The minimum direct gap, linear thermal expansion coefficient at 300 K, elastic constant C33 and elastic constant C44 of 8 crystals that contain zinc were calculated with PBEsol in Quantum ESPRESSO and are gathered in the table that follows.

```
crystal   structure  minimum direct gap (eV)  linear thermal expansion at 300 K (×10⁻⁶/K)  C33 (GPa)  C44 (GPa)
MgZnO2       P4/mmm                      2.9                                        12.11        280     111.32
SrZn2N2       P-3m1                      0.6                                        11.83        234      86.40
Zn2SeS        P-4m2                      1.6                                         7.06         98      43.09
SrZnPF       P4/nmm                      0.8                                        15.63         92      38.41
ZnAl2Se4        I-4                      2.2                                         7.78         65      36.48
MgZnTe2       P-4m2                      1.5                                         5.72         60      20.25
KZnAs      P6_3/mmc                      0.4                                        20.53         42      15.73
ZnCdTe2        P3m1                      0.7                                         6.26         86      14.57
```

Of the crystals in the table, MgZnO2 has the highest elastic constant C33, at 280 GPa, and KZnAs has the lowest, at 42 GPa. On the whole, the elastic constant C33 follows the elastic constant C44. Where the elastic constant C44 is higher, the elastic constant C33 is usually higher too. Not every pair follows it, however. For MgZnTe2 the elastic constant C44 is 20.25 GPa and for ZnCdTe2 it is 14.57 GPa, so MgZnTe2 has the higher elastic constant C44, but its elastic constant C33 of 60 GPa is lower than the 86 GPa found for ZnCdTe2.